Each row of the table is one of 13 point defects in crystals that contain gallium. The columns give change in volume per atom, maximum atomic spin moment and distance to the site's neighbours, calculated with PBEsol and the unnamed program.

| crystal | crystal structure | defect | change in volume (%) | max. spin moment of an atom (μB) | mean distance to neighbours (Å) |
|---|---|---|---|---|---|
| GaCuSe2 | I-42d | Cr-doped, cell of 32 atoms | 1.4 | 3.73 | 2.484 |
| AlGaPN | Pmn2_1 | 12.5% Mn | -1.3 | 2.88 | 1.962 |
| GaInO3 | P6_3/mmc | Co-doped, cell of 40 atoms | 0.0 | 2.81 | 1.942 |
| InGaZnO4 | R3m | Cr-doped, cell of 28 atoms | -2.5 | 2.58 | 2.031 |
| GaN | zinc blende | 12.5% Cr | 0.3 | 2.31 | 1.934 |
| Ga4FeCo3 | P4/mmm | Hg-doped, cell of 32 atoms | 3.4 | 1.89 | 2.637 |
| Ga2S3 | Cc | Pb-doped, cell of 30 atoms | 3.4 | 0.24 | 2.701 |
| AgGaS2 | I-42d | As-doped, cell of 32 atoms | 0.8 | 0.19 | 2.465 |
| AlGa3O6 | R3 | Hg-doped, cell of 40 atoms | 2.6 | 0.18 | 2.231 |
| Ga3AlN4 | P3m1 | Cd-doped, +3% biaxial strain in the (0001) plane, cell of 32 atoms | 1.4 | 0.14 | 2.175 |
| TaGaO4 | P2/c | P-doped, cell of 24 atoms | 5.0 | 0.12 | 2.138 |
| Sc2AlGaO6 | R3 | Zn-doped, cell of 40 atoms | 0.4 | 0.11 | 2.078 |
| Al3GaO6 | R3 | Cd-doped, cell of 40 atoms | 2.2 | 0.11 | 2.181 |

The change in volume per atom ranges from -2.5 % for Cr-doped InGaZnO4 to 5.0 % for P-doped TaGaO4. So P-doped TaGaO4 has the largest value, and Cr-doped InGaZnO4 has the smallest. The distance to the site's neighbours and the change in volume per atom go roughly hand in hand here. A larger distance to the site's neighbours generally comes with a larger change in volume per atom.

Cr-doped GaCuSe2 and P-doped TaGaO4 run against this tendency. Although Cr-doped GaCuSe2 has the larger distance to the site's neighbours (2.484 Å, compared with 2.138 Å for P-doped TaGaO4), its change in volume per atom of 1.4 % is smaller than the 5.0 % of P-doped TaGaO4. We find the same kind of exception for Cr-doped InGaZnO4 and GaN with 12.5% Cr. Here Cr-doped InGaZnO4 has the larger distance to the site's neighbours, 2.031 Å compared with 1.934 Å. Its change in volume per atom should then follow the tendency. Instead, the change in volume per atom of Cr-doped InGaZnO4 is smaller, at -2.5 % compared with 0.3 % for GaN with 12.5% Cr.